Calculated values of density, formation energy and lattice parameter a across crystals of space group P-6m2 that contain nitrogen

The table below collects the density, formation energy and lattice parameter a for 12 crystals of space group P-6m2 that contain nitrogen. Every value comes from an SCAN calculation carried out in VASP.

```json
[
  {"crystal": "W3Mo2N5", "density (g/cm³)": 13.3, "formation energy (eV/atom)": -0.2280, "a (Å)": 2.8467},
  {"crystal": "V2W3N5", "density (g/cm³)": 12.6, "formation energy (eV/atom)": -0.6690, "a (Å)": 2.8194},
  {"crystal": "Zr2W3N5", "density (g/cm³)": 12.2, "formation energy (eV/atom)": -0.8229, "a (Å)": 2.9314},
  {"crystal": "TaMoN2", "density (g/cm³)": 12.2, "formation energy (eV/atom)": -0.7998, "a (Å)": 2.8975},
  {"crystal": "Ti2W3N5", "density (g/cm³)": 12.0, "formation energy (eV/atom)": -0.9316, "a (Å)": 2.8605},
  {"crystal": "HfMoN2", "density (g/cm³)": 11.8, "formation energy (eV/atom)": -0.9953, "a (Å)": 2.9661},
  {"crystal": "HfNbN2", "density (g/cm³)": 11.2, "formation energy (eV/atom)": -1.5416, "a (Å)": 3.0375},
  {"crystal": "TaVN2", "density (g/cm³)": 11.2, "formation energy (eV/atom)": -1.2876, "a (Å)": 2.8446},
  {"crystal": "ZrHfN2", "density (g/cm³)": 10.6, "formation energy (eV/atom)": -1.9526, "a (Å)": 3.1513},
  {"crystal": "ScV2IN2", "density (g/cm³)": 6.0, "formation energy (eV/atom)": -0.8210, "a (Å)": 3.1563},
  {"crystal": "ScV2BrN2", "density (g/cm³)": 5.4, "formation energy (eV/atom)": -1.0563, "a (Å)": 3.1046},
  {"crystal": "ScV2N2Cl", "density (g/cm³)": 4.7, "formation energy (eV/atom)": -1.2189, "a (Å)": 3.0504}
]
```

Of all entries, ScV2IN2 has the largest lattice parameter a, at 3.1563 Å, while V2W3N5 has the smallest lattice parameter a, at 2.8194 Å. As a rule, though not without exceptions, the crystals whose lattice parameter a is larger are those whose density is lower. One departure from this trend is Zr2W3N5: its lattice parameter a of 2.9314 Å is larger than that of TaVN2 (2.8446 Å), yet its density, 12.2 g/cm³, is higher than the 11.2 g/cm³ of TaVN2. Taken together, the 3 crystals in the table that contain scandium reach a mean lattice parameter a of 3.1038 Å, while the others average 2.9283 Å. HfNbN2 and ScV2N2Cl have nearly the same lattice parameter a, 3.0375 Å and 3.0504 Å, but clearly different densities, 11.2 g/cm³ and 4.7 g/cm³.